We report calculated volume per atom and band gap for 8 crystals of space group C2/m that contain germanium. Calculations used PBEsol in VASP.

```
crystal     volume per atom (Å³)  band gap (eV)
Pt6SiGe3                    15.6            0.0
Ge3Sn2Te5                   27.9            0.0
ZrSiGe2O8                    9.8            2.2
Si3Ge2SnN8                   9.6            1.2
Hf3GeO8                     11.6            2.4
Si4Ge                       20.5            0.4
Ge3Sn2S5                    20.9            0.0
Ge3Sn2Se5                   23.4            0.0
```

The data show a general trend of band gap falling with increasing volume per atom. For Hf3GeO8 and Si3Ge2SnN8 the trend does not hold: Hf3GeO8 has the larger volume per atom (11.6 Å³, 9.6 Å³ for Si3Ge2SnN8), and its band gap of 2.4 eV is larger than the 1.2 eV of Si3Ge2SnN8. The volume per atom ranges from 9.6 Å³ for Si3Ge2SnN8 to 27.9 Å³ for Ge3Sn2Te5.